VASP was used with PBE to calculate the effective hole mass and band gap of 7 crystals that contain potassium. The table gives the results. All structures had first been relaxed with PBEsol.

| crystal | structure | hole mass (mₑ) | band gap (eV) |
|---|---|---|---|
| K2GeAs2 | Ibam | 1.0 | 0.87 |
| K4CuAgP2 | C2/m | 2.0 | 1.18 |
| KLiTa2O6 | R32 | 2.2 | 2.61 |
| KLi3Tl2I3Br3 | Cm | 0.9 | 2.62 |
| K2Li3TlI3Br3 | Cm | 0.9 | 3.41 |
| K2Na3I5 | I4/mmm | 1.2 | 3.66 |
| KLaC2O6 | Pmn2_1 | 2.2 | 3.88 |

The effective hole mass and the band gap are not clearly related here.